# Crystals of space group P-31c and their calculated formation energy and lattice parameter a

For 9 crystals of space group P-31c the table gives formation energy and lattice parameter a. The numbers were calculated with PBE+U, run in VASP 6.6.1. Mean atomic mass is read off the composition, so it is not a result of the runs.

| crystal | formation energy (eV/atom) | a (Å) | mean atomic mass (u) |
|---|---|---|---|
| YCoTeO6 | -2.25 | 5.053 | 41.27 |
| CdCoAgF6 | -2.05 | 5.603 | 43.69 |
| BaLiVF6 | -3.59 | 5.378 | 34.36 |
| SrTlNiF6 | -2.81 | 5.831 | 51.63 |
| EuAlCuF6 | -3.34 | 5.474 | 39.61 |
| LiInNiF6 | -2.74 | 5.216 | 32.72 |
| LiCrHgF6 | -2.66 | 5.241 | 41.50 |
| LiFePdF6 | -2.37 | 5.176 | 31.47 |
| VZnAgF6 | -2.51 | 5.500 | 37.58 |

Looking at formation energy, the range runs from -3.59 eV/atom for BaLiVF6 up to -2.05 eV/atom for CdCoAgF6. Plot lattice parameter a against formation energy for this set and you get a scatter without an obvious trend.